Calculated surface energy and mean nearest-neighbour distance of films with (0001) faces

Listed here are the surface energy and mean nearest-neighbour distance of 12 films with (0001) faces. Each value was computed with MEAM in LAMMPS 22 Jul 2025.

| crystal | crystal structure | film | surface energy (J/m²) | mean nearest-neighbour distance (Å) |
|---|---|---|---|---|
| Pb(0001) | hcp | 14.6 Å | 0.35 | 3.433 |
| Li(0001) | hcp | 15.0 Å | 0.37 | 3.050 |
| LiMg2(0001) | P6_3/mmc | 7.6 Å | 0.72 | 3.038 |
| Ag(0001) | P6_3/mmc | 12.1 Å | 0.83 | 2.845 |
| Cu(0001) | hcp | 4.1 Å | 1.13 | 2.471 |
| Al3Ni2(0001) | P-3m1 | 14.8 Å | 1.17 | 2.442 |
| CoNi3(0001) | P6_3/mmc | 6.0 Å | 1.61 | 2.464 |
| MnFe2Ni9(0001) | P-3m1 | 18.2 Å | 1.82 | 2.487 |
| MnFe2(0001) | CdI2 type | 9.7 Å | 2.08 | 2.421 |
| Ti(0001) | hcp | 9.2 Å | 2.14 | 2.902 |
| Rh(0001) | hcp | 17.5 Å | 2.53 | 2.682 |
| Fe4Co(0001) | R-3m | 8.2 Å | 2.72 | 2.387 |

The mean nearest-neighbour distance and the surface energy tend to run opposite. A larger mean nearest-neighbour distance usually comes with a lower surface energy. Ti(0001) and Cu(0001) go against this. The mean nearest-neighbour distance of Ti(0001) is larger, 2.902 Å against 2.471 Å. Yet its surface energy is higher, 2.14 J/m² against 1.13 J/m². Rh(0001) and Al3Ni2(0001) break the tendency too. Rh(0001) has the larger mean nearest-neighbour distance, 2.682 Å against 2.442 Å. Yet its surface energy is higher: 2.53 J/m² against 1.17 J/m². Fe4Co(0001) has the highest surface energy in the table, 2.72 J/m². Pb(0001) has the lowest surface energy, 0.35 J/m². The table can be split by whether the crystals contain iron. The 3 that do have a mean surface energy of 2.21 J/m². The others have a mean of 1.21 J/m².